For this exercise we computed the band gaps of 10 crystals that contain lithium with HSE06+D3(BJ), using VASP 6.6.1, and collected the results in the following table. Before these calculations, all structures were relaxed with a different method, PBEsol. Only the mean atomic mass stands apart here, as it is obtained from the formula and not from the calculations.

| crystal | structure | band gap (eV) | mean atomic mass (u) |
|---|---|---|---|
| LiInTe2 | P3m1 | 0.7 | 94.24 |
| SrLi2CdSb2 | Pmc2_1 | 1.1 | 76.24 |
| LiCuO | I4/mmm | 2.3 | 28.83 |
| LiZnSb | P6_3mc | 1.0 | 64.69 |
| Li2O | antifluorite | 6.6 | 9.96 |
| Cs2LiGaH4F2 | C2/m | 3.6 | 38.45 |
| Li2S | antifluorite | 4.3 | 15.31 |
| LiSbTe2 | R-3m | 1.0 | 95.97 |
| LiSbSe2 | P3m1 | 0.6 | 71.66 |
| Li2CdCl4 | spinel | 5.2 | 38.30 |

The band gap is largest for Li2O, at 6.6 eV, and smallest for LiSbSe2, at 0.6 eV. If you plot the band gap against the mean atomic mass, most points follow a falling trend, so a higher mean atomic mass usually means a smaller band gap. Contrary to this tendency, LiSbTe2 has a higher mean atomic mass than LiSbSe2 (95.97 u against 71.66 u), while its band gap is larger (1.0 eV against 0.6 eV). Grouping the crystals gives the following means for the band gap: 0.9 eV for the 4 that contain antimony, and 3.8 eV for the remainder.